The table below lists the density and volume per atom of 20 crystals that contain oxygen, calculated with PBEsol in Quantum ESPRESSO 7.5.

```
crystal,structure,density (g/cm³),volume per atom (Å³)
MnAl2O4,spinel,4.2,9.805
Sc4AlGa3O12,R3,4.8,10.486
Li4H4SeSO10,P1,2.3,10.755
YNbO4,P2_1,5.8,11.774
Sr2NiWO6,I4/m,7.1,12.005
TaAsO4,Cmmm,7.3,12.049
InCdCuO3,P3m1,7.8,12.068
HfCdO3,Cm,9.1,12.308
TaVCdO6,Cm,6.5,12.483
Sr2NbRuO6,P4/mmm,6.2,12.501
Cd2SnO4,Pbam,7.6,12.638
Ca2WMoO8,I-4,5.3,12.754
CaZrO3,Cmcm,4.6,12.920
SrFeCuO3,Amm2,5.4,12.987
ZrSnO4,I4_1/amd,5.8,13.091
WMo3O12,P1,5.2,13.356
TiSiO4,P2,2.4,15.875
ZnAgSbO4,I-4,5.3,16.045
Cs3VO4,I-42m,4.3,24.772
K2InTlSe2O2,Pmm2,4.7,26.194
```

Setting the volume per atom beside the density, we see no recognizable trend in the values of this table. Density follows directly from two quantities, the mean atomic mass and the volume per atom: it is the first divided by the second. Taking the mass in u and the volume in Å³, we multiply by 1.6605 to obtain g/cm³. In the table, HfCdO3 has the highest density and Li4H4SeSO10 the lowest, with values of 9.1 g/cm³ and 2.3 g/cm³ respectively. If we separate out the 4 crystals that contain cadmium, their mean density comes to 7.8 g/cm³, compared with 5.0 g/cm³ for the others. Although the volume per atom of HfCdO3, 12.308 Å³, is close to that of Sr2NbRuO6, 12.501 Å³, the density of the two is clearly different: 9.1 g/cm³ against 6.2 g/cm³.